**Outward shift of the neighbours and maximum gap near the Fermi level of point defects in crystals that contain oxygen**

For 11 point defects in crystals that contain oxygen, we calculated the outward shift of the neighbours and maximum gap near the Fermi level using PBE as implemented in VASP 6.6.1, and the results are collected here.

```
crystal    crystal structure                                                    defect  mean outward shift of neighbours (Å)  max. gap near the Fermi level (eV)
SiO2                  Pna2_1                 O vacancy (site 2 of 2), cell of 23 atoms                                  -0.3                                 5.5
GeSnO4                I4_1md       O vacancy (next to 1 Ge and 2 Sn), cell of 35 atoms                                  -0.1                                 1.1
ScAlIn2O6                 Cm         Al-on-In antisite (6-fold site), cell of 30 atoms                                  -0.1                                 2.0
SiGeSn2O8                I-4         Si-on-Sn antisite (8-fold site), cell of 24 atoms                                  -0.1                                 1.3
ZnCdO2                    Cm                 O vacancy (site 4 of 6), cell of 35 atoms                                  -0.1                                 0.9
YScTa2O8                  P2  O vacancy (next to 1 Sc, 1 Ta and 1 Y), cell of 23 atoms                                   0.0                                 2.9
MgZnO2                  P3m1         Mg-on-Zn antisite (site 1 of 3), cell of 36 atoms                                   0.0                                 1.8
GaInCdO4                Imma                       Cd-on-In antisite, cell of 28 atoms                                   0.1                                 0.6
HfTi3O8                P-4m2         Hf-on-Ti antisite (site 2 of 2), cell of 48 atoms                                   0.1                                 2.2
Mg3ZnO4                 R-3m                Mg vacancy (site 1 of 2), cell of 31 atoms                                   0.1                                 3.0
Li2VAlO4                P2/m                       Li-on-Al antisite, cell of 32 atoms                                   0.1                                 1.4
```

Here the outward shift of the neighbours and the maximum gap near the Fermi level appear largely unrelated.